## The minimum direct gap and extinction coefficient at 589 nm of crystals of two elements

Here I collect 8 crystals of two elements and give their minimum direct gap and extinction coefficient at 589 nm, each calculated with r2SCAN+rVV10 using VASP.

```
crystal  structure  minimum direct gap (eV)  extinction coefficient at 589 nm
PbO           Pbcm                      2.7                               0.0
CdS      rock salt                      2.4                               0.0
SnS2        P6_3mc                      1.8                               0.0
ZrS2     CdI2 type                      1.8                               0.8
WSe2      P6_3/mmc                      1.6                               0.5
AuCl3       P2_1/c                      1.5                               1.1
HfS2      P6_3/mmc                      1.2                               1.0
Te2C          Cmce                      0.9                               2.1
```

Crystals with a higher extinction coefficient at 589 nm mostly have a smaller minimum direct gap. ZrS2 and WSe2 go against this: with 0.8 against 0.5, ZrS2 has the higher extinction coefficient at 589 nm, while its minimum direct gap (1.8 eV) is larger than that of WSe2 (1.6 eV).